For 6 crystals of three elements, the density, bulk modulus and Poisson's ratio were calculated with PET-MAD-S 1.6 using UPET, and the results are collected in the following table.

```
crystal	structure	density (g/cm³)	bulk modulus (GPa)	Poisson's ratio
Na5Ag3Se4	P-43m	4.40	35.5	0.298
CaLiIn2	F-43m	4.82	37.4	0.440
Mg10Al3Cd	Cm	2.42	45.2	0.282
In5Sb2As3	Cm	5.61	49.9	0.300
Sn8Se5S3	C2/m	5.67	51.5	0.282
BaHfZn2	P4/mmm	7.83	55.5	0.304
```

The bulk modulus spans from 35.5 GPa for Na5Ag3Se4 up to 55.5 GPa for BaHfZn2. In most cases, a crystal with a higher bulk modulus also has a higher density. Mg10Al3Cd and Na5Ag3Se4 run against this tendency: the bulk modulus of Mg10Al3Cd is higher (45.2 GPa against 35.5 GPa), yet its density is lower (2.42 g/cm³ against 4.40 g/cm³).